Listed below are 11 crystals of space group Imm2 with their Young's modulus and volume per atom, each worked out in VASP with PBEsol.

```
crystal      Young's modulus (GPa)  volume per atom (Å³)
Ga3SbAsP                     100.4                 23.59
Mg4H5F3                       96.0                 10.44
Ga3Sb2P                       91.5                 25.41
AlIn2P2N                     102.5                 19.56
BaSrLi2P2                     81.2                 23.17
AlGa2Sb2As                    84.5                 26.66
In3SbAs2                      62.5                 30.26
Al3In2As3P2                   91.8                 23.81
Al2BP3                       154.7                 17.17
Ga5As3P2                     116.9                 21.59
AlGa2AsN2                    177.9                 14.21
```

Of all the crystals in the table, In3SbAs2 has the largest volume per atom at 30.26 Å³, while Mg4H5F3 has the smallest volume per atom at 10.44 Å³. A higher Young's modulus mostly goes with a smaller volume per atom in this table, although the trend is not strict. Ga5As3P2 goes against this: its Young's modulus is higher than that of Mg4H5F3 (116.9 GPa against 96.0 GPa), yet its volume per atom is larger (21.59 Å³ against 10.44 Å³). Ga3Sb2P and BaSrLi2P2 also go against the trend: Ga3Sb2P has the higher Young's modulus (91.5 GPa against 81.2 GPa), yet its volume per atom of 25.41 Å³ is larger than the 23.17 Å³ of BaSrLi2P2. Taking the 4 crystals that contain antimony on their own, their volume per atom averages 26.48 Å³. For the remaining crystals the mean is 18.56 Å³. Calculations of this kind do not tell us whether all of these crystals can actually be made. Some of them exist only on paper.